Calculated distance to the site's neighbours, change in volume per atom and maximum gap near the Fermi level: arsenic-doped crystals

Here 18 arsenic-doped crystals are listed with distance to the site's neighbours, change in volume per atom and maximum gap near the Fermi level. These values were calculated in tblite with GFN1-xTB.

\begin{tabular}{lrrrrr}
\hline
crystal & crystal structure & defect & mean distance to neighbours (Å) & change in volume (\%) & max. gap near the Fermi level (eV) \\
\hline
BN & zinc blende & As-doped, cell of 54 atoms & 1.846 & 4.588 & 8.274 \\
WS2 & P6\_3/mmc & As-doped, +2.4\% biaxial strain in the (0001) plane, cell of 24 atoms & 2.521 & -1.859 & 0.703 \\
BP & zinc blende & As-doped, cell of 32 atoms & 2.032 & 0.570 & 2.035 \\
Si3Ge2 & R3m & As-doped, cell of 40 atoms & 2.554 & -0.069 & 0.211 \\
WSeS & P3m1 & As-doped, cell of 36 atoms & 2.526 & -1.345 & 0.594 \\
WMoSeS3 & P3m1 & As-doped, cell of 24 atoms & 2.569 & -1.843 & 0.909 \\
MoSe2 & R3m & As-doped, −0.75\% biaxial strain in the (0001) plane, cell of 36 atoms & 2.671 & -1.349 & 0.834 \\
SiC7 & P-42m & As-doped, −1\% biaxial strain in the (001) plane, cell of 32 atoms & 1.813 & 1.449 & 3.474 \\
SiC & R-3m & As-doped, cell of 28 atoms & 2.019 & -0.171 & 0.899 \\
Mo4Se7S & P3m1 & As-doped, cell of 36 atoms & 2.614 & -2.421 & 0.429 \\
Si4GeC5 & Cm & As-doped, cell of 30 atoms & 2.275 & 4.170 & 1.861 \\
SiC3 & P3m1 & As-doped, cell of 36 atoms & 1.997 & 0.539 & 0.806 \\
Si4Ge5Sn & Imm2 & As-doped, cell of 30 atoms & 2.488 & -0.951 & 0.292 \\
C & P6\_3/mmc & As-doped, cell of 48 atoms & 1.794 & 4.771 & 5.348 \\
Mo4Se5S3 & P3m1 & As-doped, cell of 36 atoms & 2.618 & -1.776 & 0.391 \\
W2Se3S & P3m1 & As-doped, cell of 24 atoms & 2.526 & -2.040 & 0.302 \\
Si3Ge5 & P3m1 & As-doped, cell of 32 atoms & 2.539 & -0.486 & 0.226 \\
WMo3Se3S5 & Pm & As-doped, cell of 24 atoms & 2.588 & -3.001 & 0.989 \\
\hline
\end{tabular}

The change in volume per atom and the distance to the site's neighbours tend to move in opposite directions in this table. Compare As-doped Si3Ge2 with As-doped WS2. The change in volume per atom of As-doped Si3Ge2 is larger: -0.069 % against -1.859 %. The distance to the site's neighbours of As-doped Si3Ge2 is larger: 2.554 Å against 2.521 Å. The distance to the site's neighbours is largest for As-doped MoSe2 (2.671 Å). It is smallest for As-doped C (1.794 Å).